### Computed formation energy and mean nearest-neighbour distance of crystals of space group Fm-3m

For 10 crystals of space group Fm-3m, the table gives the formation energy and mean nearest-neighbour distance. The values come from calculations with PW91, carried out in GPAW 26.7.0.

| crystal | formation energy (eV/atom) | mean nearest-neighbour distance (Å) |
|---|---|---|
| In3W | 0.905 | 3.0375 |
| InW3 | 0.583 | 2.8110 |
| Li3Ga | -0.222 | 2.7629 |
| W3Mo | -0.006 | 2.7512 |
| WMo3 | -0.007 | 2.7415 |
| BaCaSn2O6 | -2.151 | 2.2262 |
| Ba2LiAgF6 | -2.958 | 2.2031 |
| K2TaNbO6 | -2.649 | 2.1738 |
| Sr2HfTiO6 | -3.267 | 2.1572 |
| ScTaGe2O6 | -2.025 | 2.1557 |

The mean nearest-neighbour distance broadly follows the formation energy. Compare ScTaGe2O6 with Ba2LiAgF6. The formation energy is -2.025 eV/atom for ScTaGe2O6 and -2.958 eV/atom for Ba2LiAgF6. The mean nearest-neighbour distance, however, is 2.1557 Å for ScTaGe2O6 and 2.2031 Å for Ba2LiAgF6, so it is smaller for ScTaGe2O6.

Whether each of these crystals can actually be made is not settled by such calculations. Some are known only on paper.